Lattice parameter a, formation energy and density of crystals of space group P-6m2 that contain tellurium

Below are lattice parameter a, formation energy and density of 14 crystals of space group P-6m2 that contain tellurium. None of the values is measured. They were computed in the unnamed plane-wave code with rVV10. Unlike the other columns, the mean atomic mass is taken from the formula.

| crystal | a (Å) | formation energy (eV/atom) | mean atomic mass (u) | density (g/cm³) |
|---|---|---|---|---|
| W2Te3Se | 3.53 | −0.071 | 138 | 9.10 |
| PtMoTe4 | 3.71 | −0.077 | 134 | 8.21 |
| NbW2MoTe8 | 3.63 | −0.118 | 131 | 8.09 |
| WMo3Te8 | 3.60 | −0.128 | 124 | 7.77 |
| NbWMo2Te8 | 3.63 | −0.170 | 124 | 7.64 |
| Zr3WTe8 | 3.87 | −0.504 | 123 | 6.72 |
| CdSnTe2 | 4.55 | −0.126 | 122 | 4.90 |
| NbSbTe4 | 3.84 | −0.093 | 121 | 6.48 |
| MoSnTe4 | 3.68 | −0.017 | 121 | 6.80 |
| MoTe2 | 3.60 | −0.167 | 117 | 7.11 |
| ZnSnTe2 | 4.34 | −0.153 | 110 | 4.87 |
| TaCoTe2Se2 | 3.57 | −0.363 | 109 | 7.68 |
| TiTaTe2Se2 | 3.61 | −0.599 | 107 | 6.95 |
| Ga2TeSe | 4.02 | −0.421 | 87 | 5.04 |

The trend is negative. A higher density usually comes with a smaller lattice parameter a. Compare PtMoTe4 with MoTe2. The density of PtMoTe4 is higher, at 8.21 g/cm³ against 7.11 g/cm³. The lattice parameter a of PtMoTe4 is larger, at 3.71 Å against 3.60 Å. This breaks the trend. At the top of the lattice parameter a range is CdSnTe2, with 4.55 Å. At the bottom is W2Te3Se, with 3.53 Å.